A table of point defects in crystals that contain titanium with their change in volume per atom and distance to the site's neighbours

For 20 point defects in crystals that contain titanium, the change in volume per atom and distance to the site's neighbours were calculated with SevenNet-l3i5, using SevenNet, and are collected in the table that follows.

| crystal | crystal structure | defect | change in volume (%) | mean distance to neighbours (Å) |
|---|---|---|---|---|
| Zr4HfTi2N7 | Cm | 7.14% C | 0.629 | 2.24 |
| TiGa5Co | P4/mmm | Zr-doped, cell of 28 atoms | 1.753 | 2.94 |
| TiCoSi | P-62m | As-doped, cell of 27 atoms | 0.648 | 2.53 |
| Ti3Al | P6_3/mmc | Ga-doped, cell of 24 atoms | −0.390 | 2.85 |
| TiC | rock salt | F-doped, cell of 54 atoms | 0.158 | 2.27 |
| TiWCN | P3m1 | 25% Zr | 1.995 | 2.28 |
| TiSi2 | Fddd | In-doped, +2.4% biaxial strain in the (001) plane, cell of 36 atoms | 1.163 | 2.81 |
| Ba2ZrTiO6 | P4mm | F-doped, cell of 40 atoms | −0.057 | 2.28 |
| TiCr2 | cubic Laves | V-doped, cell of 24 atoms | −1.058 | 2.85 |
| Ti2N | rutile | 6.25% V | −0.825 | 2.05 |
| TiNbPb2O6 | Pmm2 | 16.7% N | 7.810 | 2.34 |
| TiNbIr2O8 | Cmmm | F-doped, cell of 24 atoms | 0.854 | 2.12 |
| Ti3IrSi4 | Pm | 12.5% Ga | 1.160 | 2.66 |
| Ti3O | P-31c | N-doped, cell of 48 atoms | 0.338 | 2.10 |
| KLaTi2O6 | P4/mmm | 4.17% N | 0.756 | 1.88 |
| TiVSi4 | P2_1/m | Cr-doped, cell of 24 atoms | −0.670 | 2.57 |
| Ti2Nb2CN3 | I4/mmm | P-doped, cell of 32 atoms | 2.925 | 2.37 |
| TiAu4 | I4/m | 25% V | −0.180 | 2.90 |
| HfTiCN | R3m | P-doped, cell of 28 atoms | 3.115 | 2.41 |
| ZrTiVN3 | P-3m1 | 5.56% S | 2.307 | 2.46 |

The largest distance to the site's neighbours in the table belongs to Zr-doped TiGa5Co (2.94 Å), the smallest to KLaTi2O6 with 4.17% N (1.88 Å). No clear tendency links the change in volume per atom with the distance to the site's neighbours in this set of crystals. The 5 crystals that contain oxygen have a mean distance to the site's neighbours of 2.14 Å, the others one of 2.55 Å.